Calculations with r2SCAN in VASP supply the density, minimum direct gap and mean nearest-neighbour distance of the 8 crystals of four elements gathered in the following table. The mean atomic mass in the table is not a result of the calculations but follows from the formula.

| crystal | structure | mean atomic mass (u) | density (g/cm³) | minimum direct gap (eV) | mean nearest-neighbour distance (Å) |
|---|---|---|---|---|---|
| Sr2MgSn2O7 | P-42_1m | 45.75 | 4.6 | 2.892 | 2.0442 |
| YScAl2N4 | R-3m | 30.48 | 4.8 | 2.001 | 2.1599 |
| Sr2TaInO6 | Fm-3m | 56.70 | 6.9 | 4.847 | 2.1731 |
| Al2GaInP4 | P3m1 | 45.30 | 3.5 | 1.532 | 2.3877 |
| AlCdSbS | R3m | 73.30 | 4.4 | 0.645 | 2.4628 |
| YVNi2Sn2 | R3m | 82.44 | 7.2 | 0.819 | 2.4854 |
| BaZnAsF | P4/nmm | 74.16 | 5.8 | 0.581 | 2.6066 |
| BaSrSn2S6 | Imm2 | 65.47 | 4.4 | 0.321 | 2.6531 |

Across the table, the mean nearest-neighbour distance is largest for BaSrSn2S6 (2.6531 Å) and smallest for Sr2MgSn2O7 (2.0442 Å). Crystals with a larger mean nearest-neighbour distance mostly have a smaller minimum direct gap. For Sr2TaInO6, the mean nearest-neighbour distance of 2.1731 Å exceeds the 2.0442 Å of Sr2MgSn2O7, yet its minimum direct gap is larger, 4.847 eV against 2.892 eV, contrary to the trend. Calculations of this kind do not show whether all of these crystals can be made, and some of them exist only on paper.